**Computed maximum zone-centre phonon frequency without LO shift and band gap for a set of crystals that contain lutetium**

Each row of the table is one of 10 crystals that contain lutetium, with its maximum zone-centre phonon frequency without LO shift and band gap as obtained from PBEsol calculations in VASP 6.6.1.

| crystal | structure | max. phonon at Γ, no LO shift (cm⁻¹) | band gap (eV) |
|---|---|---|---|
| LuPtBi | half-Heusler | 127.96 | 0.00 |
| LuMg3 | Cu3Au type | 227.56 | 0.00 |
| Lu2MgAl | Heusler | 245.80 | 0.00 |
| NaLuS2 | R-3m | 283.35 | 2.08 |
| LuF3 | ReO3 type | 434.03 | 6.10 |
| Lu3PbC | Pm-3m | 452.52 | 0.00 |
| Lu2CdSiO6 | R-3 | 724.99 | 3.11 |
| LuYTa2O8 | P2 | 806.72 | 3.98 |
| LuAlO3 | P6_3/mmc | 827.65 | 3.39 |
| LuYMgO4 | I4mm | 888.47 | 3.20 |

At 888.47 cm⁻¹, the maximum zone-centre phonon frequency without LO shift of LuYMgO4 is the highest in this set, while LuPtBi has the lowest maximum zone-centre phonon frequency without LO shift, 127.96 cm⁻¹. In this table, a higher maximum zone-centre phonon frequency without LO shift mostly goes along with a larger band gap. This does not hold for LuYMgO4 and LuF3. Although LuYMgO4 has the higher maximum zone-centre phonon frequency without LO shift of the two (888.47 cm⁻¹ against 434.03 cm⁻¹), its band gap is smaller, at 3.20 eV against 6.10 eV. The 4 crystals that contain oxygen have a mean maximum zone-centre phonon frequency without LO shift of 811.96 cm⁻¹, against 295.20 cm⁻¹ for the rest.